# Point defects in crystals that contain silicon: density of states near the Fermi level and distance to the site's neighbours

The density of states near the Fermi level and distance to the site's neighbours shown here for 8 point defects in crystals that contain silicon were not measured but calculated, with r2SCAN as implemented in the unnamed plane-wave code.

```
crystal      crystal structure                                                             defect  DOS within 0.4 eV of the Fermi level (states/eV per atom)  mean distance to neighbours (Å)
Si4Ge2C                     Cm                                         Co-doped, cell of 28 atoms                                                      0.128                            1.880
NbSi5C6                   P3m1                                                            4.17% B                                                      0.157                            2.076
Ni2SiGe                 P2_1/m                                         In-doped, cell of 32 atoms                                                      0.284                            2.527
Co3NiSi4                    R3                                         Cu-doped, cell of 32 atoms                                                      0.346                            2.539
Y2AlSi2                   Immm                                                           6.25% Ga                                                      0.423                            2.559
CoPtSi2                 Pmc2_1                                                             25% In                                                      0.412                            2.656
Ni2Pt2Si3Ge               P4mm  Sb-doped, −2% biaxial strain in the (001) plane, cell of 32 atoms                                                      0.322                            2.720
Ti3TaSi4                  Pmmm                                         Zr-doped, cell of 32 atoms                                                      0.545                            2.846
```

Of the crystals in the table, Zr-doped Ti3TaSi4 had the highest density of states near the Fermi level, at 0.545 states/eV per atom, and Co-doped Si4Ge2C the lowest, at 0.128 states/eV per atom. Crystals with a higher density of states near the Fermi level generally also had a larger distance to the site's neighbours. A comparison of Y2AlSi2 with 6.25% Ga and Sb-doped Ni2Pt2Si3Ge gave a contrary result: Y2AlSi2 with 6.25% Ga had a higher density of states near the Fermi level (0.423 states/eV per atom, against 0.322 states/eV per atom for Sb-doped Ni2Pt2Si3Ge), but its distance to the site's neighbours was smaller (2.559 Å, against 2.720 Å). A mean density of states near the Fermi level of 0.245 states/eV per atom was found for the 3 crystals that contain germanium, and one of 0.377 states/eV per atom for the rest.